### Results for silicon vacancies: maximum shift of a host atom, defect formation energy, density of states near the Fermi level and outward shift of the neighbours

The table below lists the maximum shift of a host atom, defect formation energy, density of states near the Fermi level and outward shift of the neighbours of 7 silicon vacancies, all calculated with PBEsol in the unnamed code.

```
crystal      crystal structure                                                      defect  max. shift of a host atom (Å)  defect formation energy (eV)  DOS within 0.4 eV of the Fermi level (states/eV per atom)  mean outward shift of neighbours (Å)
TiPdSi2                 Pmc2_1  Si vacancy (next to 3 Pd, 2 Si and 4 Ti), cell of 31 atoms                           0.36                         1.164                                                       0.56                                 −0.05
ZrHfTi2Si8                Amm2                  Si vacancy (site 4 of 6), cell of 35 atoms                           0.10                         1.698                                                       0.29                                 −0.01
Ti8Si7Ge                  C2/m                  Si vacancy (site 4 of 5), cell of 31 atoms                           0.06                         2.305                                                       0.67                                 −0.01
TiFe4Si3                P4/mmm                  Si vacancy (site 3 of 3), cell of 31 atoms                           0.07                         3.004                                                       0.63                                  0.01
TiSi                      Pnma                                Si vacancy, cell of 31 atoms                           0.13                         3.062                                                       0.55                                 −0.02
ZrSi                      Pnma                                Si vacancy, cell of 31 atoms                           0.08                         3.162                                                       0.45                                 −0.02
Ti4Ni3PtSi4                 Pm                  Si vacancy (site 1 of 4), cell of 23 atoms                           0.18                         4.072                                                       0.68                                 −0.07
```

At the top of the range for maximum shift of a host atom stood the Si vacancy in TiPdSi2 with 0.36 Å, and at the bottom stood the Si vacancy in Ti8Si7Ge with 0.06 Å. In most cases, a crystal with a larger maximum shift of a host atom showed a smaller outward shift of the neighbours. Against this tendency, the outward shift of the neighbours of the Si vacancy in TiPdSi2 (−0.05 Å) was larger than that of the Si vacancy in Ti4Ni3PtSi4 (−0.07 Å), even though the Si vacancy in TiPdSi2 had the larger maximum shift of a host atom (0.36 Å against 0.18 Å). Neutral defects only. Energies are for atoms exchanged with the pure elements.